Calculations with PBEsol in the unnamed plane-wave code provide the change in volume per atom, distance to the site's neighbours and gap between filled and empty levels of the 10 sulfur-doped crystals gathered in the table below.

```
crystal,crystal structure,defect,change in volume (%),mean distance to neighbours (Å),gap between filled and empty levels (eV)
Ba2In2O5,Ima2,"S-doped, cell of 36 atoms",3.3,2.4224,0.90
BaSrCa2Sb2O,I4mm,"S-doped, cell of 35 atoms",2.9,2.6844,0.56
Ba2LaNbO6,C2/m,"S-doped, cell of 40 atoms",2.7,2.4777,2.85
Ca2Ta2O7,Fd-3m,"S-doped, cell of 44 atoms",2.6,2.3352,1.87
In2SbAs,I-42d,"S-doped, cell of 32 atoms",0.3,2.6644,0.00
ZnSnAs2,I-42d,"S-doped, cell of 32 atoms",0.1,2.5335,0.00
KMo3Se3,P6_3/m,"S-doped, cell of 28 atoms",-0.5,2.5156,0.00
KCdSb,P4/nmm,"S-doped, cell of 24 atoms",-0.6,2.8362,0.00
K3I2Cl,P-3m1,"S-doped, cell of 24 atoms",-2.2,3.3110,0.00
Al2CuAgTe4,I-4,"S-doped, cell of 32 atoms",-2.3,2.3690,1.01
```

Grouping the crystals shows a mean gap between filled and empty levels of 1.55 eV for the 4 that contain oxygen, set against 0.17 eV for all the others. The gap between filled and empty levels and the distance to the site's neighbours tend to run in opposite directions: where the gap between filled and empty levels is larger, the distance to the site's neighbours is mostly smaller. A departure from this tendency is seen for S-doped BaSrCa2Sb2O and S-doped KMo3Se3. Of the two, S-doped BaSrCa2Sb2O has the larger gap between filled and empty levels, 0.56 eV compared with 0.00 eV, whereas its distance to the site's neighbours, 2.6844 Å, is larger than the 2.5156 Å of S-doped KMo3Se3.